Below are the degree of spin polarisation near the Fermi level, density of states near the Fermi level and maximum atomic spin moment of 14 crystals of space group I4mm. They were calculated, not measured. The method was LDA, and the program was SIESTA. Structures were not relaxed in this step. They had been relaxed beforehand with PBEsol. Unlike the other columns, the mean atomic mass is fixed by the formula.

```
crystal,degree of spin polarisation (%),mean atomic mass (u),DOS within 0.2 eV of the Fermi level (states/eV per atom),max. spin moment of an atom (μB)
CaCo2AsP,16,52.77,0.65,0.50
HfVRuN3,31,62.09,0.76,0.50
BaHfCoO4,69,62.68,0.38,1.25
CaMn2AsP,33,51.17,0.70,1.42
HfTiCrN3,7,53.40,0.36,2.13
Ti3CrMoN5,2,36.16,0.45,2.16
BaHfFeO4,69,62.24,0.32,2.22
HfTi3CrN5,11,44.41,0.37,2.31
ZrTi3CrN5,10,35.69,0.37,2.32
FeCoNi,62,57.82,1.18,2.47
Fe4Ni3,17,57.07,0.87,2.49
HfCrRuN3,56,62.26,0.52,2.53
ZrHfCrN3,4,60.62,0.35,2.53
Fe3CoPd3,56,77.96,0.82,2.81
```

A similar mean atomic mass does not imply a similar degree of spin polarisation near the Fermi level. HfVRuN3 has 62.09 u and BaHfCoO4 has 62.68 u. The degrees of spin polarisation near the Fermi level are 31 % and 69 %. In most pairs of crystals, the one with the higher mean atomic mass also has the higher degree of spin polarisation near the Fermi level. Compare ZrHfCrN3 with CaMn2AsP. ZrHfCrN3 has the higher mean atomic mass of the two, 60.62 u against 51.17 u. Its degree of spin polarisation near the Fermi level is still lower, 4 % against 33 %. This pair is an exception. The tendency also fails for Fe3CoPd3 relative to BaHfFeO4. Here Fe3CoPd3 is the crystal with the higher mean atomic mass, 77.96 u as opposed to 62.24 u. Its degree of spin polarisation near the Fermi level, however, is lower than that of BaHfFeO4, with 56 % as opposed to 69 %.

Limitation: the calculations say nothing about whether the crystals can be made. Some exist only on paper.